# Oxygen vacancies: maximum shift of a host atom, defect formation energy and gap between filled and empty levels

Below are maximum shift of a host atom, defect formation energy and gap between filled and empty levels for 7 oxygen vacancies. They come from calculations with PBEsol, carried out in the unnamed plane-wave code.

```
crystal,crystal structure,defect,max. shift of a host atom (Å),defect formation energy (eV),gap between filled and empty levels (eV)
ScAlO3,R3c,"O vacancy, cell of 69 atoms",0.049,6.612,1.94
AgAuO,Cmme,"O vacancy, cell of 23 atoms",0.526,0.513,0.78
AlGaO3,R32,"O vacancy (site 2 of 2), cell of 39 atoms",0.115,6.237,2.45
MgZnO2,P3m1,"O vacancy (site 5 of 6), cell of 47 atoms",0.120,5.269,0.69
GaInO3,Cm,"O vacancy (site 2 of 6), cell of 29 atoms",0.435,2.598,1.87
Mg2VO3,Immm,"O vacancy (site 2 of 2), cell of 47 atoms",0.147,5.789,1.10
ZnO,rock salt,"O vacancy, cell of 53 atoms",0.067,4.072,0.76
```

The O vacancy in AgAuO has the largest maximum shift of a host atom here, at 0.526 Å, and the O vacancy in ScAlO3 the smallest, at 0.049 Å. Crystals with a higher defect formation energy tend to have a smaller maximum shift of a host atom, though not in every case. Compare the O vacancy in Mg2VO3 and the O vacancy in ZnO: defect formation energy 5.789 eV and 4.072 eV, maximum shift of a host atom 0.147 Å and 0.067 Å. Here the crystal with the higher defect formation energy has the larger maximum shift of a host atom, against the trend. Here the defects carry no charge, and the energies assume that atoms are exchanged with the pure elements.